For 14 crystals that contain sulfur, the elastic constant C13, elastic constant C33 and Young's modulus were calculated with PBE+D3, using CP2K, and the results are collected in the following table.

```
crystal,structure,C13 (GPa),C33 (GPa),Young's modulus (GPa)
Hg3TeSeS,P3m1,34.42,73.7,28.56
Cd3TeSeS,P3m1,34.95,76.5,34.23
Sn2TeSeS2,P3m1,14.72,25.1,36.01
Ba2S3,I4_1md,27.66,75.0,37.71
Cd2Hg2SeS3,P3m1,39.34,83.3,37.87
Cd5Hg2TeS6,R3m,38.15,83.5,38.06
GaInS3,R3c,43.17,112.3,49.27
Sn4SeS7,P3m1,13.49,26.0,51.88
ZnIn2S4,I-4,31.13,57.2,54.21
BiSb3S6,R3m,17.30,31.2,54.65
Ga2SeS,P-6m2,9.98,55.1,57.25
Sb2Te2S,R3m,24.81,46.0,57.58
CdZnS2,P3m1,46.00,121.1,60.86
LiSbS2,R-3m,25.38,73.0,76.37
```

- Crystals with a higher elastic constant C13 are generally found to have a higher elastic constant C33 as well, although the trend is not followed in every case.
- The trend does not hold for Sn2TeSeS2 and Ga2SeS: although Sn2TeSeS2 has the higher elastic constant C13 of the two (14.72 GPa against 9.98 GPa), its elastic constant C33 of 25.1 GPa is lower than the 55.1 GPa of Ga2SeS.
- The elastic constant C13 ranges from 9.98 GPa for Ga2SeS to 46.00 GPa for CdZnS2.
- Averaged over the 4 crystals that contain cadmium, the elastic constant C13 comes to 39.61 GPa, against 24.21 GPa for the crystals that do not.